This table collects the calculated elastic constant C13, Young's modulus and density of 9 crystals of space group P6_3/mmc. UPET serves for all calculations, which use PET-OMAD-S.

```
crystal,C13 (GPa),Young's modulus (GPa),density (g/cm³)
KZnP,12,65,3.2
SrLiP,26,84,3.2
LiMgSn,11,43,3.8
GaInS3,47,68,4.5
Li3Bi,2,46,4.6
Ti2GaSi,98,61,4.9
YCuO2,89,144,5.1
YAgO2,78,119,5.9
NbMoN2,181,519,8.8
```

A higher density mostly goes with a higher elastic constant C13 in this set. The trend does not hold for Li3Bi and SrLiP. Although the density of Li3Bi is higher (4.6 g/cm³ against 3.2 g/cm³), its elastic constant C13 is lower (2 GPa against 26 GPa). YAgO2 and Ti2GaSi form another exception. YAgO2 has the higher density (5.9 g/cm³ versus 4.9 g/cm³), yet its elastic constant C13 is lower (78 GPa versus 98 GPa). We split the table into the 3 crystals that contain lithium and the others. Their mean density is 3.9 g/cm³ and 5.4 g/cm³, respectively.